## Computed band gaps for a set of crystals of three elements

Using VASP at the mBJ level, we calculated the band gaps of 14 crystals of three elements. The results are tabulated below. These calculations start from structures that had already been relaxed with PBEsol. The calculations do not produce the mean atomic mass, which is determined by the formula of each crystal.

| crystal | structure | band gap (eV) | mean atomic mass (u) |
|---|---|---|---|
| AlIn2As3 | Cm | 1.23 | 80.2 |
| Al3InN4 | R-3m | 3.93 | 31.5 |
| YAl3O6 | R3 | 6.77 | 26.6 |
| Si2CO6 | C2 | 8.61 | 18.2 |
| YTaO4 | I4_1/amd | 5.83 | 55.6 |
| Pb3Se2S | P-3m1 | 0.89 | 135.3 |
| Rb2PtCl4 | P4/mmm | 2.65 | 72.5 |
| In2CdO4 | spinel | 3.06 | 58.0 |
| HfTiO4 | C2/m | 3.85 | 48.4 |
| Cu3AgO2 | R-3m | 1.02 | 55.1 |
| Cd5Se2S3 | R3m | 2.12 | 81.6 |
| NaHO | P2_1/m | 6.92 | 13.3 |
| Al3Si6N11 | P4bm | 2.52 | 20.2 |
| Na5Li3F8 | I4/mmm | 11.05 | 18.0 |

There is a broad tendency for a larger band gap to go with a lower mean atomic mass. Compare YTaO4 with Al3Si6N11: the former has the larger band gap, at 5.83 eV against 2.52 eV, but its mean atomic mass of 55.6 u is higher than the 20.2 u of Al3Si6N11. The comparison of Rb2PtCl4 with Cu3AgO2 also runs counter to the trend. With 2.65 eV, Rb2PtCl4 has the larger band gap (the value for Cu3AgO2 is 1.02 eV), but its mean atomic mass of 72.5 u is higher than the 55.1 u obtained for Cu3AgO2. The largest band gap in the table belongs to Na5Li3F8, at 11.05 eV, and the smallest to Pb3Se2S, at 0.89 eV.